### Crystals of space group P4/mmm: maximum atomic spin moment, density of states near the Fermi level and degree of spin polarisation near the Fermi level

Below are the maximum atomic spin moment, density of states near the Fermi level and degree of spin polarisation near the Fermi level of 7 crystals of space group P4/mmm. We calculated them with revTPSS, using VASP. Before these calculations, each crystal structure had been relaxed with r2SCAN. Mean atomic mass comes from the chemical formula alone. No calculation was needed for it. Whether each crystal can be made is not shown by these calculations. Some exist only on paper.

| crystal | max. spin moment of an atom (μB) | mean atomic mass (u) | DOS within 0.2 eV of the Fermi level (states/eV per atom) | degree of spin polarisation (%) |
|---|---|---|---|---|
| MnCoPt6 | 3.87 | 160.5 | 0.94 | 3.24 |
| MnFe2PdPt2 | 3.73 | 110.5 | 0.65 | 45.38 |
| MnFe2CoPt2 | 3.82 | 102.6 | 0.49 | 39.58 |
| MnFe2NiPt2 | 3.71 | 102.6 | 0.82 | 54.74 |
| MnCoPd6 | 3.97 | 94.0 | 0.91 | 24.57 |
| Fe4Co5Ni | 2.80 | 57.7 | 0.72 | 58.55 |
| BaSrCo2O6 | 2.00 | 43.9 | 0.72 | 74.35 |

MnCoPd6 has the largest maximum atomic spin moment in the table, at 3.97 μB. BaSrCo2O6 has the smallest maximum atomic spin moment, at 2.00 μB. Here degree of spin polarisation near the Fermi level and maximum atomic spin moment mostly move in opposite directions. A higher degree of spin polarisation near the Fermi level usually comes with a smaller maximum atomic spin moment. MnCoPd6 and MnCoPt6 break the pattern. With 24.57 % against 3.24 %, MnCoPd6 has the higher degree of spin polarisation near the Fermi level. Its maximum atomic spin moment of 3.97 μB is larger than the 3.87 μB of MnCoPt6. Split the table in two. The 4 crystals that contain platinum have a mean maximum atomic spin moment of 3.78 μB. The others have a mean of 2.92 μB.